### Density and volume per atom in a set of crystals that contain selenium

The table lists the density and volume per atom of 14 crystals that contain selenium. All values were calculated with PBEsol+SOC in VASP 6.6.1.

```
crystal,structure,density (g/cm³),volume per atom (Å³)
SnPbSe2,R-3m,7.4,27.18
CdHgTeSe,Pmm2,6.9,31.36
Pb2SeS,P4/mmm,8.1,26.88
TeSe,P4/mmm,6.5,26.48
Mg4As2Se,P-6m2,2.9,27.09
CdSe,rock salt,7.1,22.42
MgSe,wurtzite,3.3,26.15
HfSe2,P4_2/nmc,8.1,22.88
TiSe,WC type,6.4,16.54
GeSe,rock salt,5.8,21.59
SnSe,rock salt,6.2,26.28
HfSe,WC type,11.4,18.75
VSe,WC type,7.2,15.01
AlAgSe2,P6_3/mmc,5.3,22.79
```

The volume per atom does not follow the density in any clear way here. Density equals the mean atomic mass in u divided by the volume per atom in Å³. This ratio times 1.6605 is the density in g/cm³. In density, CdSe and VSe hardly differ (7.1 g/cm³ and 7.2 g/cm³). In volume per atom they differ clearly (22.42 Å³ and 15.01 Å³). The largest volume per atom belongs to CdHgTeSe. The smallest volume per atom belongs to VSe.